**Crystals that contain titanium: density, formation energy and mean nearest-neighbour distance**

The following table contains calculated values of density, formation energy and mean nearest-neighbour distance for 9 crystals that contain titanium. The calculations were carried out in VASP 6.6.1 with PBEsol.

```
crystal,structure,density (g/cm³),formation energy (eV/atom),mean nearest-neighbour distance (Å)
Ti3VO6,Pm,4.6,-2.8029,1.97
Sr2HfTiO6,Pmm2,6.4,-3.3646,2.09
Ti2GeO3,P-6m2,5.5,-2.1711,2.14
Zr2TiC3,P-3m1,6.2,-0.8768,2.26
ZrHf2TiS8,P-42m,5.4,-1.3135,2.45
ZrTiSi2,Pmc2_1,5.1,-0.8985,2.53
Ti4FeRe3,Im-3m,11.8,-0.3967,2.64
HfTi3Si2Ge2,Fmmm,7.0,-0.5377,2.64
TiAl,Pnma,3.9,-0.3881,2.71
```

If the density and the formation energy of the crystals are compared, no clear pattern is found. The highest density in the table is found for Ti4FeRe3 (11.8 g/cm³), and the lowest density for TiAl (3.9 g/cm³).